Change in volume per atom and distance to the site's neighbours of point defects in crystals that contain selenium

The change in volume per atom and distance to the site's neighbours of 19 point defects in crystals that contain selenium were calculated with r2SCAN, using VASP 6.6.1, and are collected in the table.

```
crystal     crystal structure                      defect  change in volume (%)  mean distance to neighbours (Å)
Mg2SeS                  P-4m2  Te-doped, cell of 32 atoms                 1.628                           2.7238
ZnCd2TeSe2               P3m1                    12.5% Bi                 2.248                           2.8392
LuTlSe2                  R-3m                     12.5% P                −2.322                           2.7698
Cd4Se3S                 P-43m  Ga-doped, cell of 32 atoms                −0.247                           2.4416
MnSbSe2I                 C2/m                      25% Sn                −0.819                           2.9608
Zn5TeSe2S2              I-4m2                      10% Al                 1.055                           2.3012
Cr2CdSe4               spinel                      25% Ti                 1.708                           2.6036
Ti3Te2Se2                  Pm                      25% Br                 0.874                           2.7324
Cd4TeSe3                 P3m1                    8.33% Sb                 1.127                           2.7667
PbSe2                  I4/mcm  In-doped, cell of 24 atoms                −0.883                           3.1650
Cd3SeS2                  P3m1  As-doped, cell of 24 atoms                 0.957                           2.6113
GaCuSe2                 I-42d  Sc-doped, cell of 32 atoms                 3.997                           2.5720
InAgSe2                 I-42d  Sn-doped, cell of 32 atoms                 0.828                           2.6969
Pb3Se2S                  Immm  Ga-doped, cell of 30 atoms                −1.943                           3.0048
ZnCd2SeS2                Imm2  Au-doped, cell of 30 atoms                 0.873                           2.5702
Cd5Se2S3                I-4m2                      20% Ag                −2.175                           2.5325
InMo3Se3               P6_3/m                    16.7% Cl                −0.205                           2.6536
Pb4Se3S                P4/mmm                    12.5% Au                −0.654                           3.0386
Sn4PbSe5               I4/mmm                      20% Cl                 1.718                           3.1096
```

The smallest distance to the site's neighbours in the table is that of Zn5TeSe2S2 with 10% Al (2.3012 Å), and the largest distance to the site's neighbours is that of In-doped PbSe2 (3.1650 Å). No clear relation between distance to the site's neighbours and change in volume per atom is apparent in this table.

The mean distance to the site's neighbours is 3.0795 Å among the 4 crystals that contain lead and 2.6517 Å among the remainder. Although the distance to the site's neighbours of LuTlSe2 with 12.5% P (2.7698 Å) is close to that of Cd4TeSe3 with 8.33% Sb (2.7667 Å), the change in volume per atom is −2.322 % for LuTlSe2 with 12.5% P and 1.127 % for Cd4TeSe3 with 8.33% Sb.